Crystals that contain selenium: band gaps

We calculated band gaps for 20 crystals that contain selenium with HSEsol, using VASP, and put the results in the table below. All structures had already been relaxed with r2SCAN+rVV10 before these calculations. The mean atomic mass is fixed by the formula alone and isn't an output of the calculations.

```
crystal            mean atomic mass (u)  band gap (eV)
Se2C (rutile)                        57           2.91
SnSeS (Pm)                           77           1.37
PbSe (Cmcm)                         143           1.33
HfSeS (Pm)                           97           1.09
ScGeBi3Se7 (P3m1)                   108           1.06
ScGe2SbSe5 (P3m1)                    79           0.87
Pb2TeSe (Pmn2_1)                    155           0.82
Sn3Bi6Te11Se (Cm)                   147           0.79
Sc6Sn3Te11Se (Cm)                   100           0.76
Sn2TeSe (Pmn2_1)                    111           0.75
GeSnTeSe (P-6m2)                     99           0.71
ZnSnTeSe (P-6m2)                     98           0.71
PbSe (rock salt)                    143           0.67
Bi3SbTe5Se (Cm)                     147           0.58
HfPtSe4 (C2/m)                      115           0.48
Sn3Sb6Te11Se (Cm)                   122           0.48
GeSeS (Pm)                           61           0.37
MgSnTeSe (P-6m2)                     87           0.00
AlAgSb2Se5 (P3m1)                    86           0.00
HgSnTeSe (P-6m2)                    131           0.00
```

Sorting by mean atomic mass doesn't put band gap in any recognisable order here.

Calculations like these don't tell us whether all of these crystals can actually be made. Some of them exist only on paper.